### Fermi velocity, volume per atom, density and formation energy for a set of crystals that contain tantalum

For 8 crystals that contain tantalum, the Fermi velocity, volume per atom, density and formation energy were calculated in GPAW at the PBEsol level and are listed below.

\begin{tabular}{lrrrr}
\hline
crystal & mean Fermi velocity (×10⁵ m/s) & volume per atom (Å³) & density (g/cm³) & formation energy (eV/atom) \\
\hline
BaLu2Ta (P-6m2) & 2.70 & 27.515 & 10.082 & 0.45 \\
TaNbW2 (P2/m) & 5.91 & 16.454 & 16.186 & -0.06 \\
ZrTaN2 (P4/mmm) & 9.37 & 11.046 & 11.281 & -1.50 \\
TaCu2Rh (P4/mmm) & 2.90 & 13.617 & 12.528 & -0.02 \\
TaNbC2 (R3m) & 5.39 & 13.757 & 8.989 & -0.01 \\
TiTaMo2 (P4mm) & 4.50 & 15.960 & 10.944 & -0.09 \\
TiTa3 (R-3m) & 3.98 & 17.390 & 14.101 & 0.04 \\
TaVC2 (P4/mmm) & 5.24 & 10.050 & 10.571 & -0.53 \\
\hline
\end{tabular}

Of all entries, ZrTaN2 has the highest Fermi velocity at 9.37 ×10⁵ m/s, while BaLu2Ta has the lowest at 2.70 ×10⁵ m/s. Formation energy and Fermi velocity tend to move in opposite directions here, with some exceptions. One exception: TaNbW2 has the higher formation energy (-0.06 eV/atom against -0.53 eV/atom for TaVC2), yet its Fermi velocity (5.91 ×10⁵ m/s) is higher than that of TaVC2 (5.24 ×10⁵ m/s).